### Table of calculated minimum direct gaps for crystals of four elements

The table below lists the minimum direct gaps of 20 crystals of four elements, calculated at the rSCAN level with Quantum ESPRESSO. All calculations were carried out on structures that had been relaxed beforehand using PBE. Unlike the other columns, the mean atomic mass was obtained from the formula rather than from the calculations.

| crystal | structure | minimum direct gap (eV) | mean atomic mass (u) |
|---|---|---|---|
| CsRbAu6S4 | Cm | 1.7 | 127.37 |
| RbKAu6S4 | Cm | 1.6 | 119.55 |
| CsRbICl | P4mm | 4.5 | 95.18 |
| Rb2ScAgBr6 | Fm-3m | 3.4 | 80.32 |
| LiAg3Br2Cl2 | P4mm | 2.9 | 70.16 |
| BaCuOF | P4/nmm | 0.8 | 58.97 |
| Zr2HfTiS8 | I-42m | 1.0 | 55.44 |
| Sr2ZrHfO6 | I4/m | 4.3 | 54.09 |
| Sr2ZrHfO6 | P4/mmm | 4.2 | 54.09 |
| BaAlSiH | P3m1 | 1.4 | 48.35 |
| SrCuOF | P4/nmm | 0.3 | 46.54 |
| Zr2HfTiO8 | I-42m | 4.1 | 44.73 |
| La2ScAlO6 | R-3 | 5.2 | 44.58 |
| KNbSO2 | P4mm | 2.1 | 39.21 |
| Li2TaNbO6 | R-3 | 3.2 | 38.37 |
| BaCaTi2O6 | Pmm2 | 3.1 | 36.91 |
| BaMgTi2O6 | Pmm2 | 3.6 | 35.34 |
| Li2TaPO6 | R-3 | 4.0 | 32.18 |
| KAlMo2O8 | P-3m1 | 4.3 | 32.16 |
| AlAgB4C4 | P2/m | 0.7 | 22.61 |

Of all entries, La2ScAlO6 shows the largest minimum direct gap, 5.2 eV, and SrCuOF the smallest, 0.3 eV. In this set of crystals, knowing the mean atomic mass gives little indication of the minimum direct gap. The 4 crystals that contain sulfur have a mean minimum direct gap of 1.6 eV, while the remaining ones average 3.1 eV.